Below are calculated Drude plasma energy, product of resistivity and mean free path and volume per atom for 7 crystals with the Heusler structure. The method throughout is PBE, and the code is VASP 6.6.1. PBE usually gives volumes slightly larger than measured, and so densities slightly too low.

```
crystal  Drude plasma energy (eV)  resistivity × mean free path (×10⁻¹⁶ Ω m²)  volume per atom (Å³)
MnGaCo2                      2.18                                      24.207                  11.7
MgInNi2                      6.46                                       7.681                  14.8
LiPd2Ge                      6.79                                       8.099                  14.1
Sr2CdHg                      4.61                                      15.591                  33.0
LiAg2Sn                      6.69                                      12.682                  18.7
CuAg2Sn                      6.59                                      13.213                  18.1
CaInAu2                      6.44                                      11.672                  22.0
```

As far as this table goes, the Drude plasma energy and the volume per atom are not related in any obvious way. Of all the entries, Sr2CdHg has the largest volume per atom, at 33.0 Å³, and MnGaCo2 has the smallest, at 11.7 Å³.